Calculations with rVV10, performed in the unnamed plane-wave code, provide the density and volume per atom of the 6 crystals of space group Pmm2 that contain carbon tabulated below. Unlike the other columns, the mean atomic mass is derived from the formula alone and not from the calculations.

```
crystal,density (g/cm³),mean atomic mass (u),volume per atom (Å³)
Si7C9,2.3,19.0,13.9
SiSn4C3,5.7,67.4,19.5
TaVCN,10.3,64.5,10.4
TaNbCN,10.8,75.0,11.5
HfTaCN,13.2,96.4,12.1
TaWCN,14.7,97.7,11.0
```

Of all crystals listed, TaWCN shows the highest density (14.7 g/cm³). At the other end of the range stands Si7C9, with 2.3 g/cm³. In general, the mean atomic mass is higher where the density is higher. Against this tendency, TaVCN has a higher density than SiSn4C3 (10.3 g/cm³ and 5.7 g/cm³) but a lower mean atomic mass (64.5 u and 67.4 u). The comparison between SiSn4C3 and TaVCN shows that atomic mass alone does not determine density. The atoms of SiSn4C3 occupy more volume, at 19.5 Å³ per atom as opposed to 10.4 Å³, and this is why SiSn4C3 is the less dense crystal despite its heavier atoms.